We calculated the energy above the bulk, electron affinity and ionisation energy of 8 sheets that contain selenium with PBE+D4 in CP2K. The results are collected in the table below.

| crystal | form | energy above the bulk (J/m²) | electron affinity (eV) | ionisation energy (eV) |
|---|---|---|---|---|
| InSe | 3 layers | 0.32 | 4.80 | 5.6 |
| Ga2TeSe | 2 layers | 0.33 | 4.26 | 5.3 |
| GaSe | single layer | 0.35 | 3.87 | 5.9 |
| Bi4Te2Se3S | single layer | 0.38 | 4.54 | 5.4 |
| Bi2Te2Se | 2 layers | 0.42 | 4.46 | 5.0 |
| Bi2TeSe2 | 2 layers | 0.42 | 4.79 | 5.3 |
| BiSbTe2Se | single layer | 0.44 | 4.37 | 5.2 |
| Sb2Te2Se | single layer | 0.47 | 4.11 | 5.0 |

Among these crystals, the energy above the bulk ranges from 0.32 J/m² for InSe to 0.47 J/m² for Sb2Te2Se. When the crystals are compared by ionisation energy, those with a higher ionisation energy mostly have a lower energy above the bulk. The tendency does not hold for Bi4Te2Se3S and Ga2TeSe. For Bi4Te2Se3S, the ionisation energy is 5.4 eV and the energy above the bulk is 0.38 J/m². For Ga2TeSe, they are 5.3 eV and 0.33 J/m². So Bi4Te2Se3S has the higher ionisation energy but the higher energy above the bulk. Averaged over the 4 crystals that contain bismuth, the energy above the bulk is 0.41 J/m². Averaged over the rest, it is 0.37 J/m².